Calculations with PET-OMat-S in UPET 0.3.1 were carried out for 12 crystals that contain nickel. The table gives the resulting volume per atom and density. The column for mean atomic mass requires no calculation of the kind described above. It is determined by the formula.

```
crystal              volume per atom (Å³)  density (g/cm³)  mean atomic mass (u)
TiAlNi (Amm2)                      14.021             5.27                 44.51
Y2NiSnO6 (P4/mmm)                  12.450             6.02                 45.12
VCo4Ni5 (P4/mmm)                   11.200             8.60                 58.01
Fe6Co4NiPt (C2/m)                  11.980             9.52                 68.71
ZrNi2 (cubic Laves)                13.959             8.27                 69.54
FeCoNiPd (R3m)                     12.355             9.40                 69.97
SrCaNi8Sn4 (I422)                  16.980             7.49                 76.58
Zr2NiAg (P4/mmm)                   18.209             7.96                 87.25
Co3Ni2Pt2 (I4/mmm)                 12.354            13.14                 97.76
Ta4CoNi (I422)                     15.570            14.96                140.24
FeNi2W7 (Amm2)                     14.643            16.56                146.01
Ni2Ir7 (P-31m)                     13.846            19.49                162.55
```

The density ranges from 5.27 g/cm³ for TiAlNi to 19.49 g/cm³ for Ni2Ir7. On the whole, the mean atomic mass is higher where the density is higher, though the tendency is not strict. Fe6Co4NiPt and Zr2NiAg run against this tendency. Fe6Co4NiPt has the higher density of the two (9.52 g/cm³ against 7.96 g/cm³), yet its mean atomic mass is lower (68.71 u against 87.25 u). Although the atoms of Zr2NiAg are heavier, it is the less dense of the two because they occupy more room: the volume per atom is 18.209 Å³ for Zr2NiAg against 11.980 Å³ for Fe6Co4NiPt.